**Change in volume per atom, density of states near the Fermi level and distance to the site's neighbours of point defects in crystals that contain silicon**

Calculations with GFN1-xTB, run in tblite, provide the change in volume per atom, density of states near the Fermi level and distance to the site's neighbours of the 7 point defects in crystals that contain silicon listed below.

```
crystal,crystal structure,defect,change in volume (%),DOS within 0.4 eV of the Fermi level (states/eV per atom),mean distance to neighbours (Å)
Si2Ge7Sn,R3m,16.7% Ga,0.72,0.148,2.54
Si3Ge7C6,Cm,16.7% P,5.91,0.206,2.53
Si3Ge2C,Imm2,"16.7% Ga, +1.6% biaxial strain in the (001) plane",2.90,0.245,2.36
Si3GeC6,Cm,8.33% Ga,1.63,0.193,2.31
Si5Ge3SnC3,P3m1,"P-doped, cell of 36 atoms",-1.53,0.121,2.30
Si3C,P-4m2,"3.33% P, +1.2% biaxial strain in the (001) plane",-0.65,0.112,2.29
Si4GeSnC4,Cm,"B-doped, cell of 30 atoms",0.98,0.061,2.03
```

A larger change in volume per atom is usually accompanied by a higher density of states near the Fermi level in this table. Not every pair follows the trend. B-doped Si4GeSnC4, whose change in volume per atom is larger than that of P-doped Si5Ge3SnC3 (0.98 % versus -1.53 %), has a density of states near the Fermi level of 0.061 states/eV per atom, which is lower than the 0.121 states/eV per atom found for P-doped Si5Ge3SnC3. The change in volume per atom is largest for Si3Ge7C6 with 16.7% P, with 5.91 %, and smallest for P-doped Si5Ge3SnC3, with -1.53 %. A mean change in volume per atom of 0.06 % is found for the 3 entries that contain tin, against 2.45 % for the rest of the table.